# Table of distance to the site's neighbours and change in volume per atom for boron-doped crystals

We consider 10 boron-doped crystals. Their distance to the site's neighbours and change in volume per atom were calculated with tblite 0.8.0 at the GFN1-xTB level and are listed below.

| crystal | crystal structure | defect | mean distance to neighbours (Å) | change in volume (%) |
|---|---|---|---|---|
| Si2Sn | P-3m1 | B-doped, cell of 24 atoms | 2.2166 | -4.8 |
| GaAs | zinc blende | B-doped, cell of 32 atoms | 2.1678 | -3.5 |
| Si3Ge6Sn | Cm | B-doped, cell of 30 atoms | 2.1577 | -3.3 |
| SiGe | P-6m2 | B-doped, cell of 32 atoms | 2.1574 | -3.1 |
| Si5Sn | P-3m1 | B-doped, cell of 36 atoms | 2.2070 | -3.1 |
| Al5Ga3AsP7 | R3m | B-doped, cell of 48 atoms | 2.1461 | -2.2 |
| Ge11Sn | P3m1 | B-doped, cell of 48 atoms | 2.2634 | -2.1 |
| VC | rock salt | B-doped, cell of 32 atoms | 2.0977 | 0.3 |
| C | I4_1/amd | B-doped, −1% biaxial strain in the (001) plane, cell of 32 atoms | 1.5820 | 0.6 |
| TiN | I4/mmm | B-doped, −1% biaxial strain in the (001) plane, cell of 32 atoms | 2.1179 | 0.9 |

As the distance to the site's neighbours increases, the change in volume per atom mostly decreases. Compare B-doped Ge11Sn with B-doped Si3Ge6Sn. The distance to the site's neighbours is larger for B-doped Ge11Sn (2.2634 Å, against 2.1577 Å), while the change in volume per atom of B-doped Ge11Sn is larger (-2.1 %, against -3.3 %). B-doped Ge11Sn shows the largest distance to the site's neighbours in the table (2.2634 Å), while the smallest belongs to B-doped C (1.5820 Å). For the 4 crystals that contain tin, the distance to the site's neighbours averages 2.2112 Å, against 2.0448 Å for the other crystals.